### Crystals of the CsCl type that contain zinc: calculated density of states near the Fermi level, Fermi velocity and volume per atom

The table lists the density of states near the Fermi level, Fermi velocity and volume per atom of 6 crystals of the CsCl type that contain zinc, which we calculate with LDA in VASP. We add the mean atomic mass from the formula. It is not a result of the calculations.

| crystal | mean atomic mass (u) | DOS within 0.2 eV of the Fermi level (states/eV per atom) | mean Fermi velocity (×10⁵ m/s) | volume per atom (Å³) |
|---|---|---|---|---|
| LiZn | 36 | 0.29 | 11.09 | 13.19 |
| MnZn | 60 | 0.65 | 2.70 | 12.21 |
| ZnPd | 86 | 0.42 | 6.63 | 13.34 |
| LaZn | 102 | 0.96 | 4.54 | 24.31 |
| GdZn | 111 | 1.05 | 3.11 | 21.30 |
| TmZn | 117 | 4.84 | 0.70 | 20.41 |

LaZn has the largest volume per atom in the table, 24.31 Å³, and MnZn has the smallest volume per atom, 12.21 Å³. We see volume per atom and mean atomic mass move together in most rows: a crystal with a larger volume per atom usually has a higher mean atomic mass.

LaZn and TmZn go against this tendency. The volume per atom of LaZn is larger (24.31 Å³ against 20.41 Å³), yet its mean atomic mass is lower (102 u against 117 u). A close match in volume per atom (13.19 Å³ for LiZn, 13.34 Å³ for ZnPd) does not carry over to the mean atomic mass, which is 36 u for LiZn and 86 u for ZnPd.